Point defects in crystals that contain tin: calculated outward shift of the neighbours, maximum gap near the Fermi level and maximum shift of a host atom

The following table reports calculated outward shift of the neighbours, maximum gap near the Fermi level and maximum shift of a host atom for 7 point defects in crystals that contain tin, obtained with r2SCAN in VASP 6.6.1.

| crystal | crystal structure | defect | mean outward shift of neighbours (Å) | max. gap near the Fermi level (eV) | max. shift of a host atom (Å) |
|---|---|---|---|---|---|
| SnC | zinc blende | Sn vacancy, cell of 31 atoms | 0.25 | 0.43 | 0.254 |
| Zr3Sn3N8 | R-3m | Zr vacancy (6-fold site), cell of 27 atoms | 0.13 | 1.81 | 0.132 |
| ZrTiPt2Sn2 | R3m | Pt-on-Ti antisite, cell of 24 atoms | 0.06 | 0.58 | 0.059 |
| Cs2SnI5Br | I4mm | Cs vacancy, cell of 35 atoms | 0.06 | 0.61 | 0.218 |
| Sn4Se5S3 | Cm | Se-on-Sn antisite (next to 3 S and 3 Se), cell of 24 atoms | -0.02 | 0.72 | 0.050 |
| GeSnTeSe | R3m | Se vacancy, cell of 27 atoms | -0.10 | 0.35 | 0.179 |
| Si2GeSnO8 | C2 | O vacancy (site 3 of 4), cell of 23 atoms | -0.29 | 3.93 | 0.582 |

The maximum gap near the Fermi level does not follow the outward shift of the neighbours in any clear way across the table.